This table covers 8 point defects in crystals that contain nickel. For each, it gives the density of states near the Fermi level, outward shift of the neighbours and defect formation energy, calculated with r2SCAN in the unnamed code.

```
crystal   crystal structure                                                              defect  DOS within 0.4 eV of the Fermi level (states/eV per atom)  mean outward shift of neighbours (Å)  defect formation energy (eV)
NiS               NiAs type                                  S-on-Ni antisite, cell of 36 atoms                                                        0.7                                  0.07                         4.163
TiNi5                 F-43m                                        Ti vacancy, cell of 23 atoms                                                        1.3                                  0.02                         3.926
CoNiSi4              P4/mmm                                        Si vacancy, cell of 23 atoms                                                        0.3                                  0.00                         2.329
MgNi4S8                R-3m                          Ni vacancy (site 2 of 2), cell of 25 atoms                                                        0.5                                  0.02                         2.201
TaNi5                 F-43m                         Ni vacancy (16-fold site), cell of 23 atoms                                                        0.8                                  0.00                         1.963
Al3NiCu2               P2/m                Al vacancy (next to 6 Cu and 2 Ni), cell of 23 atoms                                                        0.2                                 -0.15                         1.213
Co3NiSi4                 R3                                        Ni vacancy, cell of 31 atoms                                                        0.3                                 -0.04                         1.131
Mg3HfNi8                R3m  Ni-on-Mg antisite (next to 3 Hf, 1 Mg and 12 Ni), cell of 36 atoms                                                        0.9                                 -0.04                         0.634
```

Crystals with a larger outward shift of the neighbours tend to have a higher defect formation energy. Compare the Ni-on-Mg antisite in Mg3HfNi8 with the Al vacancy in Al3NiCu2. The outward shift of the neighbours of the Ni-on-Mg antisite in Mg3HfNi8 is larger, at -0.04 Å against -0.15 Å. But its defect formation energy is lower, at 0.634 eV against 1.213 eV. The defect formation energy is highest for the S-on-Ni antisite in NiS, at 4.163 eV, and lowest for the Ni-on-Mg antisite in Mg3HfNi8, at 0.634 eV. Defect energies are for neutral defects, with atoms exchanged with the pure elements.